### Calculated ionisation energy, band gap and electron affinity for films with (001) faces

Listed here are 8 films with (001) faces together with their ionisation energy, band gap and electron affinity, each obtained from a PBE calculation in SIESTA. Atomic positions and cells were taken from a prior relaxation with r2SCAN.

| crystal | crystal structure | film | ionisation energy (eV) | band gap (eV) | electron affinity (eV) |
|---|---|---|---|---|---|
| ZrTiO4(001) | P2_1 | 15.4 Å | 4.07 | 2.60 | 1.46 |
| RbBSe3(001) | P2_1/c | 5.9 Å | 4.37 | 1.63 | 2.74 |
| ZrHfO4(001) | P-42_1m | 12.9 Å | 5.39 | 3.55 | 1.84 |
| BiS2(001) | C2/m | 4.4 Å | 5.46 | 1.51 | 3.96 |
| NaBrO3(001) | P2_13 | 13.3 Å | 6.52 | 4.42 | 2.09 |
| HfTiO4(001) | C2/m | 19.6 Å | 6.53 | 3.15 | 3.37 |
| MoPbO4(001) | I4_1/a | 12.0 Å | 6.80 | 2.62 | 4.18 |
| ZrO2(001) | P2_1/c | 5.2 Å | 6.89 | 3.86 | 3.03 |

Of the crystals in the table, ZrO2(001) has the highest ionisation energy, at 6.89 eV, and ZrTiO4(001) has the lowest, at 4.07 eV. There is a broad tendency for the ionisation energy to follow the electron affinity, so that a larger electron affinity mostly comes with a higher ionisation energy. Among the crystals that break the pattern are BiS2(001) and ZrO2(001), where a larger electron affinity for BiS2(001) (3.96 eV against 3.03 eV) goes with a lower ionisation energy (5.46 eV against 6.89 eV).